This table lists outward shift of the neighbours and maximum shift of a host atom for 9 point defects in crystals that contain silicon. All values were calculated with PBEsol in the unnamed plane-wave code.

```
crystal       crystal structure                                                                      defect  mean outward shift of neighbours (Å)  max. shift of a host atom (Å)
SiGe9                       I-4                                         Ge-on-Si antisite, cell of 40 atoms                                 0.043                          0.043
CrWSi4                     C2/m                                                Cr vacancy, cell of 35 atoms                                -0.020                          0.056
Ni2Pd3PtSi3                Amm2                                                Ni vacancy, cell of 35 atoms                                -0.020                          0.093
TaSi2                    P6_222                                                Si vacancy, cell of 26 atoms                                -0.033                          0.116
TiPtSi2                      Pm                                  Si vacancy (site 1 of 8), cell of 31 atoms                                -0.017                          0.215
TiMo2SiC4                  P3m1                                  Mo vacancy (site 3 of 4), cell of 47 atoms                                 0.218                          0.261
ThIrSi3                    I4mm  Si-on-Ir antisite, −2% biaxial strain in the (001) plane, cell of 25 atoms                                 0.028                          0.283
Ti3Pd3Pt2Si8                 Pm                                 Pt vacancy (11-fold site), cell of 31 atoms                                -0.068                          0.318
InCuSiSe4                   I-4                                         In-on-Cu antisite, cell of 35 atoms                                 0.484                          0.514
```

Sorting by maximum shift of a host atom gives no clear order in outward shift of the neighbours.